## Computed distance to the site's neighbours and change in volume per atom for point defects in crystals that contain zirconium

The following table summarizes the distance to the site's neighbours and change in volume per atom calculated for 7 point defects in crystals that contain zirconium, where every calculation used r2SCAN in VASP 6.6.1.

```
crystal    crystal structure                      defect  mean distance to neighbours (Å)  change in volume (%)
ZrHfTi2O8               Imm2                    16.7% Al                            1.951                -0.778
ZrTiVN3                 P3m1                     8.33% C                            2.121                 0.631
ZrSiO4              I4_1/amd  Lu-doped, cell of 48 atoms                            2.285                 1.077
Zr2Hf3N5                R-3m   O-doped, cell of 30 atoms                            2.350                 0.093
Zr2HfN3                 Immm                     16.7% O                            2.357                 0.287
Zr2InN              P6_3/mmc                       25% P                            2.502                 5.347
Zr3N2                   R-3c                    16.7% Pb                            2.762                 6.528
```

Of all entries, Zr3N2 with 16.7% Pb shows the largest distance to the site's neighbours, 2.762 Å, and ZrHfTi2O8 with 16.7% Al the smallest, 1.951 Å. In general, a larger change in volume per atom goes along with a larger distance to the site's neighbours in this set.

This trend does not hold for every pair, however. Of ZrTiVN3 with 8.33% C and O-doped Zr2Hf3N5, ZrTiVN3 with 8.33% C has the larger change in volume per atom (0.631 % against 0.093 %), yet its distance to the site's neighbours (2.121 Å) is smaller than that of O-doped Zr2Hf3N5 (2.350 Å). An additional exception appears for Lu-doped ZrSiO4 and Zr2HfN3 with 16.7% O, where the larger change in volume per atom belongs to Lu-doped ZrSiO4 (1.077 %, as opposed to 0.287 %) even though the distance to the site's neighbours of Lu-doped ZrSiO4 is smaller (2.285 Å compared with 2.357 Å).